This report covers 7 films with (10-10) faces. Their electron affinity, band gap and ionisation energy were obtained from r2SCAN+D4 calculations carried out with VASP. We did not relax the structures with the same method. They had been relaxed with r2SCAN before these calculations.

| crystal | crystal structure | film | electron affinity (eV) | band gap (eV) | ionisation energy (eV) |
|---|---|---|---|---|---|
| CsCdBr3(10-10) | P6_3/mmc | 19.8 Å | 2.42 | 3.7 | 6.08 |
| Al5GaN6(10-10) | P31m | 14.1 Å | 2.52 | 3.5 | 6.02 |
| CdSe(10-10) | wurtzite | 11.2 Å | 4.40 | 1.6 | 5.96 |
| HgS(10-10) | wurtzite | 3.6 Å | 4.42 | 1.2 | 5.58 |
| CdTe(10-10) | wurtzite | 7.9 Å | 3.76 | 1.8 | 5.56 |
| SiC(10-10) | wurtzite | 8.0 Å, H-capped | 1.78 | 3.4 | 5.16 |
| BP(10-10) | wurtzite | 16.5 Å | 4.42 | 0.6 | 5.05 |

There is a tendency in the table: a larger electron affinity mostly comes with a smaller band gap. The tendency does not hold for CsCdBr3(10-10) and SiC(10-10). The electron affinity of CsCdBr3(10-10) is larger, 2.42 eV compared with 1.78 eV, but its band gap, 3.7 eV, is larger than that of SiC(10-10), 3.4 eV. CsCdBr3(10-10) has the largest band gap in the table, at 3.7 eV, and BP(10-10) has the smallest band gap, at 0.6 eV.